### Volume per atom and density of crystals of space group I-43m

We calculate the volume per atom and density of 14 crystals of space group I-43m with PBE, using VASP, and collect the results in the table below.

```
crystal	volume per atom (Å³)	density (g/cm³)
GaIr4	17.4	16
Hf4C3	13.3	13
Mo3Si4	15.6	6
Zr4F	21.8	6
In4O	27.4	6
MnGa15As16	23.7	5
ZnBe3Se4	16.9	5
Ti4B	15.8	4
ZnS	25.7	3
Al4Cu	18.4	3
Si4N	15.2	3
Mg7O	23.3	2
Na7H	32.4	1
BeH2	10.2	1
```

No consistent trend links the volume per atom to the density among the crystals listed. The density equals the mean atomic mass divided by the volume per atom. With the mass in u and the volume in Å³, multiplying by 1.6605 gives the density in g/cm³. With 32.4 Å³, Na7H tops the table in volume per atom, and BeH2 comes last with 10.2 Å³.